Crystals of two elements: band gaps

The table below lists the band gaps of 9 crystals of two elements, calculated with PBEsol in PySCF 2.15.1. Each crystal structure had first been relaxed with LDA, and these calculations build on that. The column for the mean atomic mass is taken from the formula rather than from the calculations.

```
crystal	band gap (eV)	mean atomic mass (u)
SiO2 (Fd-3m)	6.832	20.0
Al2O3 (R-3c)	6.230	20.4
CO2 (Fd-3m)	4.650	14.7
GeO2 (Fd-3m)	2.626	34.9
SnO2 (Fd-3m)	1.830	50.2
CdSe (wurtzite)	0.578	95.7
Mo3Ge (Pm-3n)	0.000	90.1
Mo3Si (Pm-3n)	0.000	79.0
GeSn (I-4m2)	0.000	95.7
```

A higher mean atomic mass tends to come with a smaller band gap in this table. CdSe and Mo3Si go against this: CdSe has a mean atomic mass of 95.7 u and Mo3Si one of 79.0 u, but the band gap is 0.578 eV for CdSe and 0.000 eV for Mo3Si, so that of CdSe is larger. The series CO2 4.650 eV, SiO2 6.832 eV, GeO2 2.626 eV, SnO2 1.830 eV shows no steady trend in the band gap down the group. The band gaps here come from PBEsol, which usually gives smaller values than experiment.